The following table holds Fermi velocity and density of states near the Fermi level of 8 crystals that contain palladium, as computed with HSE06 in VASP 6.6.1. Before these calculations, another method, r2SCAN, relaxes the crystal structures. The column of mean atomic mass comes from the chemical formula alone.

| crystal | structure | mean Fermi velocity (×10⁵ m/s) | mean atomic mass (u) | DOS within 0.2 eV of the Fermi level (states/eV per atom) |
|---|---|---|---|---|
| NiPdSi2 | Pmm2 | 8.60 | 55 | 0.21 |
| PdTe | NiAs type | 7.30 | 117 | 0.40 |
| ZnPdO2 | R-3m | 6.22 | 51 | 0.42 |
| CuPd2Sn | Heusler | 11.88 | 99 | 0.30 |
| InPd3 | Cu3Au type | 6.50 | 109 | 0.42 |
| AlCuPd2 | Heusler | 9.53 | 76 | 0.33 |
| PdSi2 | fluorite | 9.76 | 54 | 0.24 |
| Al2Pd | antifluorite | 12.89 | 53 | 0.32 |

We see a general tendency for a higher density of states near the Fermi level to go with a lower Fermi velocity. Not every pair follows the pattern. For Al2Pd and NiPdSi2, the densities of states near the Fermi level are 0.32 states/eV per atom and 0.21 states/eV per atom, so Al2Pd has the higher density of states near the Fermi level, yet the Fermi velocities are 12.89 ×10⁵ m/s and 8.60 ×10⁵ m/s, and the Fermi velocity of Al2Pd is the higher one.